### Results for crystals that contain palladium: mean nearest-neighbour distance, elastic constant C11 and shear modulus

The table below holds the mean nearest-neighbour distance, elastic constant C11 and shear modulus of 8 crystals that contain palladium. All values were calculated with r2SCAN in the unnamed plane-wave code.

| crystal | mean nearest-neighbour distance (Å) | C11 (GPa) | shear modulus (GPa) |
|---|---|---|---|
| PdPb (NiAs type) | 2.809 | 108.5 | 23.5 |
| AgPdSn2 (P-3m1) | 2.755 | 103.7 | 22.3 |
| CaPd5 (P6/mmm) | 2.729 | 187.9 | 53.6 |
| SrPdGe3 (I4mm) | 2.677 | 116.9 | 33.4 |
| LiPd2Ge (Heusler) | 2.610 | 143.3 | 30.2 |
| TiPdSi (half-Heusler) | 2.530 | 209.9 | 63.7 |
| Mn4Co3Pd (P4/mmm) | 2.504 | 281.3 | 94.8 |
| PdSnH6 (R-3) | 1.710 | 40.6 | 20.5 |

Crystals with a higher shear modulus tend to have a higher elastic constant C11 as well. The tendency does not hold for SrPdGe3 and LiPd2Ge: the shear modulus of SrPdGe3 is higher (33.4 GPa against 30.2 GPa), but its elastic constant C11, 116.9 GPa, is lower than that of LiPd2Ge, 143.3 GPa.